**Calculated density and mean nearest-neighbour distance for crystals that contain boron**

The table lists density and mean nearest-neighbour distance for 18 crystals that contain boron, calculated with MACE-MPA-0 in MACE. Mean atomic masses follow from the formulas, not from the calculations.

```
crystal,structure,density (g/cm³),mean nearest-neighbour distance (Å),mean atomic mass (u)
BSbO4,I-4,4.00,1.553,32.8
B4AsN3,P-43m,4.21,1.700,20.0
Al2B4P3N3,C2,3.03,1.755,19.3
Al4B4As3N5,P3m1,3.85,1.809,27.9
BP,R-3m,3.01,1.850,20.9
LaGdB12,Fm-3m,4.95,1.856,30.4
TiMn2B6,R-3m,5.31,1.896,24.7
BAs,R-3m,5.18,1.917,42.9
WMoB4,P-6m2,9.61,1.943,53.8
Mn2AlB2,Cmmm,5.82,2.006,31.7
CuBS2,I-42d,4.02,2.037,34.6
Ni3PdB2,Pm,8.19,2.061,50.7
In3BP2N2,P-4m2,5.42,2.141,55.7
InB5Sb4As2,P3m1,5.76,2.232,67.1
Y6ScBN8,P2/m,5.35,2.274,43.8
LaRh3B,Pm-3m,9.70,2.318,91.7
GaBSb2,P3m1,5.68,2.397,81.0
Ga3InB,Pm-3m,6.15,2.430,67.0
```

Of all entries, LaRh3B has the highest density and BP the lowest density, at 9.70 g/cm³ and 3.01 g/cm³. In most cases a crystal with a higher mean atomic mass also has a higher density. BSbO4 is an exception: its mean atomic mass is higher than that of TiMn2B6 (32.8 u against 24.7 u), yet its density is lower (4.00 g/cm³ against 5.31 g/cm³). Although its atoms are heavier, BSbO4 is the less dense of the two. Its volume per atom, 13.6 Å³ against 7.7 Å³ for TiMn2B6, accounts for this.